We take 7 crystals that contain vanadium and compare their maximum atomic spin moment, degree of spin polarisation near the Fermi level and density of states near the Fermi level, calculated with LDA using GPAW. Structure relaxation was done first, with rev-vdW-DF2, and the values here build on those structures. The mean atomic mass is not a calculated result. It follows directly from the formula.

| crystal | structure | max. spin moment of an atom (μB) | degree of spin polarisation (%) | mean atomic mass (u) | DOS within 0.2 eV of the Fermi level (states/eV per atom) |
|---|---|---|---|---|---|
| ZrVPtSe6 | P3m1 | 1.254 | 62 | 90 | 0.4 |
| HfVPtSe6 | P3m1 | 1.250 | 65 | 100 | 0.4 |
| TiVPtSe6 | P3m1 | 1.138 | 39 | 85 | 0.4 |
| TiVSnSe6 | P3m1 | 1.131 | 43 | 77 | 0.4 |
| HfVTe2S2 | P2/m | 1.063 | 55 | 91 | 0.7 |
| VPbAsN | P3m1 | 0.828 | 16 | 87 | 0.6 |
| VWTe2Se2 | P3m1 | 0.605 | 20 | 108 | 0.4 |

HfVPtSe6 has the highest degree of spin polarisation near the Fermi level in the table, 65 %, while VPbAsN has the lowest, 16 %. On the whole, the crystals with a higher degree of spin polarisation near the Fermi level are also the ones with a larger maximum atomic spin moment. Compare HfVTe2S2 and TiVPtSe6. The degree of spin polarisation near the Fermi level of HfVTe2S2 is higher (55 % against 39 %), but its maximum atomic spin moment is smaller (1.063 μB against 1.138 μB). Averaged over the 3 crystals that contain platinum, the degree of spin polarisation near the Fermi level is 55 %, against 34 % for the rest.